This entry collects the net spin moment per atom and formation energy of 10 crystals of three elements. The values are results of PBEsol calculations performed with the unnamed code.

| crystal | structure | net moment per atom (μB) | formation energy (eV/atom) |
|---|---|---|---|
| NdSiO | R-3m | 0.000 | −2.1205 |
| Ti3VS8 | Immm | 0.011 | −1.1406 |
| UWB4 | Cmmm | 0.103 | −0.5119 |
| FeCo3B4 | Pm | 0.109 | −0.4615 |
| Cd5NiO6 | P31m | 0.184 | −0.9008 |
| AlCoCu | Imma | 0.294 | −0.0935 |
| Nd2NiO4 | I4/mmm | 0.764 | −2.6918 |
| Nd2MnO4 | I4/mmm | 1.295 | −2.7745 |
| Er3InN | Pm-3m | 1.583 | −1.0593 |
| KGdTe2 | R-3m | 1.750 | −1.3998 |

At the upper end of the range in net spin moment per atom stands KGdTe2, with 1.750 μB. At the lower end stands NdSiO, with 0.000 μB. Within this set of crystals, the net spin moment per atom shows no evident dependence on the formation energy.